Computed elastic constant C11, elastic constant C12 and Young's modulus for crystals that contain sodium

For 10 crystals that contain sodium, the elastic constant C11, elastic constant C12 and Young's modulus come from calculations with PET-OMat-S in UPET. The table collects them.

<table>
<tr><th>crystal</th><th>C11 (GPa)</th><th>C12 (GPa)</th><th>Young's modulus (GPa)</th></tr>
<tr><td>Na5Li3 (Im-3m)</td><td>10</td><td>9</td><td>9.18</td></tr>
<tr><td>Na4HgAs2 (R-3m)</td><td>40</td><td>10</td><td>29.17</td></tr>
<tr><td>NaLi7 (Im-3m)</td><td>13</td><td>12</td><td>11.17</td></tr>
<tr><td>Na4PdPtC4 (P-3m1)</td><td>50</td><td>20</td><td>58.95</td></tr>
<tr><td>NaSbSeS (R3m)</td><td>77</td><td>25</td><td>53.11</td></tr>
<tr><td>Na2BeSnS4 (I-4)</td><td>72</td><td>25</td><td>40.33</td></tr>
<tr><td>Na2FeCoAs2 (P-4m2)</td><td>102</td><td>27</td><td>70.53</td></tr>
<tr><td>Na2Al2SiSn (P4mm)</td><td>59</td><td>27</td><td>42.76</td></tr>
<tr><td>Na2SnPb (P6_3/mmc)</td><td>37</td><td>35</td><td>11.04</td></tr>
<tr><td>NaLaVO4 (I4mm)</td><td>208</td><td>46</td><td>140.90</td></tr>
</table>

NaLaVO4 has the highest elastic constant C12 in the table, 46 GPa. Na5Li3 has the lowest, 9 GPa. As a tendency, the elastic constant C11 is higher in crystals whose elastic constant C12 is higher. Na2SnPb and NaSbSeS break the tendency. With 35 GPa, Na2SnPb has a higher elastic constant C12 than NaSbSeS, which has 25 GPa. Yet the elastic constant C11 of Na2SnPb, 37 GPa, is lower than that of NaSbSeS, 77 GPa.